For this part of the work we calculated the elastic constant C13, effective electron mass and mean nearest-neighbour distance of 8 crystals that contain carbon, using r2SCAN as implemented in the unnamed plane-wave code, and the results are collected in the table below.

```
crystal    structure  C13 (GPa)  electron mass (mₑ)  mean nearest-neighbour distance (Å)
AlCuC2O6         R-3      59.15               1.184                                1.445
Si7GeC8         P3m1      51.60               0.358                                1.891
Si5SnC6         P3m1      57.10               0.416                                1.896
Si2SnC          P31m      47.27               0.356                                2.017
Ca3MgC4N8       R-3m      56.90               0.590                                1.511
ZrSiC2          P3m1     101.29               0.747                                1.982
SiSnC2          P3m1      58.26               0.404                                1.954
MgZn3C4N8       R-3m      77.17               0.627                                1.463
```

Looking across the table, the effective electron mass and the elastic constant C13 mostly move together, so that a larger effective electron mass usually comes with a higher elastic constant C13. This tendency does not hold everywhere. Ca3MgC4N8 has a larger effective electron mass than SiSnC2 (0.590 mₑ against 0.404 mₑ), yet its elastic constant C13 of 56.90 GPa is lower than the 58.26 GPa of SiSnC2.